Calculations with PBE+D3(BJ) in VASP were carried out for 10 hafnium vacancies, and the resulting maximum shift of a host atom and outward shift of the neighbours are collected below.

```
crystal    crystal structure                                                                  defect  max. shift of a host atom (Å)  mean outward shift of neighbours (Å)
Hf2Te3Se                P3m1                    Hf vacancy (next to 3 Se and 3 Te), cell of 23 atoms                            1.8                                 0.136
HfSe2              CdI2 type  Hf vacancy, −0.5% biaxial strain in the (0001) plane, cell of 26 atoms                            1.0                                 0.013
Hf2TiS6                 C2/m                                            Hf vacancy, cell of 26 atoms                            0.8                                 0.023
Hf3SeS5                   Cm                     Hf vacancy (next to 5 S and 1 Se), cell of 26 atoms                            0.6                                 0.071
Hf2TeSe2S               P3m1                    Hf vacancy (next to 3 Se and 3 Te), cell of 23 atoms                            0.3                                 0.053
ZrHf2Se5S               P3m1                              Hf vacancy (site 2 of 2), cell of 35 atoms                            0.1                                -0.087
ZrHf2Se6               P-3m1                                            Hf vacancy, cell of 35 atoms                            0.1                                -0.053
Hf3TiSe8                P2/m                              Hf vacancy (site 3 of 3), cell of 23 atoms                            0.1                                -0.061
ZrHf3S8                 C2/m                              Hf vacancy (site 2 of 2), cell of 23 atoms                            0.1                                -0.028
HfTe2              CdI2 type                                            Hf vacancy, cell of 26 atoms                            0.0                                -0.013
```

The largest maximum shift of a host atom in the table is found for the Hf vacancy in Hf2Te3Se (1.8 Å), the smallest for the Hf vacancy in HfTe2 (0.0 Å). A general tendency is seen: as the outward shift of the neighbours becomes larger, the maximum shift of a host atom mostly becomes larger too. An exception is seen for the Hf vacancy in HfTe2 and the Hf vacancy in ZrHf2Se5S: the Hf vacancy in HfTe2 has the larger outward shift of the neighbours of the two (-0.013 Å against -0.087 Å), yet its maximum shift of a host atom is smaller (0.0 Å against 0.1 Å). Among the 3 crystals that contain zirconium, the maximum shift of a host atom averages 0.1 Å, against 0.7 Å among the others.